In this exercise we look at 12 sulfur-doped crystals. Their change in volume per atom and distance to the site's neighbours were calculated with SevenNet-l3i5, using SevenNet 0.13.0, and are listed in the table.

```
crystal,crystal structure,defect,change in volume (%),mean distance to neighbours (Å)
Ge3N4,Fd-3m,"S-doped, cell of 28 atoms",5.13,2.307
HfGe5N8,Pm,"S-doped, cell of 28 atoms",3.57,2.253
GaN,wurtzite,"S-doped, cell of 36 atoms",3.24,2.250
Ta2CN,Cmc2_1,"S-doped, cell of 32 atoms",2.27,2.413
Zr3HfCN3,R3m,"S-doped, cell of 32 atoms",2.51,2.475
GaP,wurtzite,"S-doped, cell of 36 atoms",0.27,2.481
GaSb,zinc blende,"S-doped, cell of 32 atoms",-1.56,2.535
AlN,P6_3/mmc,"S-doped, cell of 48 atoms",2.94,2.230
ZnO,wurtzite,"S-doped, cell of 36 atoms",2.61,2.253
Sr2Ti2Sb2OF2,I4/mmm,"S-doped, cell of 36 atoms",-1.60,2.665
InN,wurtzite,"S-doped, cell of 36 atoms",2.85,2.493
Si3Ge3N8,Pm,"S-doped, cell of 28 atoms",4.34,2.173
```

A larger change in volume per atom mostly goes with a smaller distance to the site's neighbours in this table. S-doped Ge3N4 goes against this tendency. Its change in volume per atom is larger than that of S-doped AlN (5.13 % against 2.94 %), yet its distance to the site's neighbours, 2.307 Å, is larger than the 2.230 Å of S-doped AlN. Splitting the table, the 3 crystals that contain germanium give a mean distance to the site's neighbours of 2.244 Å and the remaining ones 2.422 Å. For the distance to the site's neighbours, the extremes are S-doped Sr2Ti2Sb2OF2 at 2.665 Å and S-doped Si3Ge3N8 at 2.173 Å.